Films that contain oxygen: minimum direct gap, ionisation energy and electron affinity

Here we collect 9 films that contain oxygen. For each, the minimum direct gap, ionisation energy and electron affinity were calculated with PW91, using SIESTA. All structures had first been relaxed with PBEsol, and the calculations were then done on those structures.

| crystal | crystal structure | film | minimum direct gap (eV) | ionisation energy (eV) | electron affinity (eV) |
|---|---|---|---|---|---|
| ZrTiO4(110) | C2/m | 7.3 Å | 3.40 | 7.2 | 3.835 |
| YAlO3(100) | Pnma | 10.7 Å | 3.63 | 6.3 | 2.647 |
| MgZnO2(100) | Pmn2_1 | 6.5 Å | 2.42 | 5.7 | 3.324 |
| Sr2ZrHfO6(100) | I4/m | 8.6 Å | 3.85 | 5.6 | 1.740 |
| Si2N2O(010) | Cmc2_1 | 11.0 Å | 3.23 | 6.6 | 3.460 |
| SiO2(0001) | P3_221 | 5.5 Å | 3.68 | 8.4 | 4.769 |
| LaYO3(11-20) | P3m1 | 3.8 Å | 3.60 | 4.2 | 0.866 |
| SrZrO3(100) | Pnma | 11.6 Å | 3.58 | 5.6 | 2.006 |
| HfSnO4(100) | Cmmm | 6.8 Å | 1.77 | 7.7 | 5.889 |

SiO2(0001) has the highest ionisation energy of the table, 8.4 eV. At the other end is LaYO3(11-20), with 4.2 eV. There is a general tendency for the electron affinity to be larger in crystals whose ionisation energy is higher. An exception appears with YAlO3(100) and MgZnO2(100). The electron affinity of YAlO3(100) is smaller (2.647 eV, against 3.324 eV for MgZnO2(100)), even though YAlO3(100) has the higher ionisation energy (6.3 eV, against 5.7 eV).